The data set covers 9 crystals that contain oxygen. For each of them the volume per atom, band gap and density were calculated in VASP with HSE06, and the results are listed in the table.

| crystal | volume per atom (Å³) | band gap (eV) | density (g/cm³) |
|---|---|---|---|
| ZrO2 (Pbcn) | 12.406 | 5.988 | 5.498 |
| Ag2HgSiSe3O (Cm) | 24.256 | 1.135 | 5.967 |
| CaTiO3 (I4/mcm) | 11.145 | 3.817 | 4.051 |
| BaNiO2 (Cmcm) | 15.735 | 2.921 | 6.016 |
| KGaO2 (R-3m) | 12.167 | 4.926 | 4.805 |
| TiO2 (Fd-3m) | 23.982 | 4.981 | 1.843 |
| V2GaInO8 (P2) | 10.307 | 3.042 | 5.564 |
| Zr2TiSnO8 (C222) | 13.384 | 4.945 | 4.932 |
| Zn2SnO4 (Cmmm) | 11.798 | 2.483 | 6.303 |

The densities and band gaps in the table broadly move in opposite directions, so that a crystal with a higher density usually has a smaller band gap. Set against CaTiO3, ZrO2 breaks the pattern: with 5.498 g/cm³ its density is higher than the 4.051 g/cm³ of CaTiO3, but with 5.988 eV its band gap is larger than the 3.817 eV of CaTiO3.